Given below are effective hole mass, formation energy, Debye temperature and longitudinal speed of sound of 12 crystals that contain tin, as calculated with PBEsol using VASP.

\begin{tabular}{lrrrrr}
\hline
crystal & structure & hole mass (mₑ) & formation energy (eV/atom) & elastic Debye temperature (K) & longitudinal speed of sound (km/s) \\
\hline
GeSn5C6 & P31m & 0.293 & 0.7006 & 506 & 6.359 \\
Be2GeSnAs4 & I-4 & 0.159 & -0.1497 & 365 & 5.127 \\
ZnBeGeSnP4 & I-4 & 0.209 & -0.1995 & 427 & 5.986 \\
MgSnN2 & I-42d & 0.346 & -0.4617 & 471 & 6.390 \\
ZrSi3GeSnN8 & R3m & 0.530 & -0.7074 & 727 & 8.387 \\
Si5SnN8 & F-43m & 0.866 & -0.9066 & 977 & 10.376 \\
Ca3SnTe4 & Pm-3m & 0.052 & -1.2941 & 231 & 3.853 \\
HfGe2SnO8 & Cmm2 & 1.634 & -2.1862 & 584 & 7.048 \\
Ti2GeSnO8 & Immm & 1.627 & -2.4449 & 664 & 8.074 \\
Zr4Zn3SnO12 & Im-3 & 4.787 & -2.5776 & 523 & 7.049 \\
Hf2GeSnO8 & P2/m & 1.735 & -2.6653 & 527 & 6.638 \\
HfSnO4 & I4\_1md & 1.729 & -2.6738 & 493 & 6.424 \\
\hline
\end{tabular}

A larger effective hole mass mostly goes with a lower formation energy here. Against this trend, the formation energy of GeSn5C6 (0.7006 eV/atom) is higher than that of Ca3SnTe4 (-1.2941 eV/atom), even though the effective hole mass of GeSn5C6 (0.293 mₑ) is larger than that of Ca3SnTe4 (0.052 mₑ). Zr4Zn3SnO12 has the largest effective hole mass in the table, at 4.787 mₑ. Ca3SnTe4 has the smallest, at 0.052 mₑ. The 5 crystals that contain oxygen have a mean effective hole mass of 2.302 mₑ, the others a mean of 0.351 mₑ.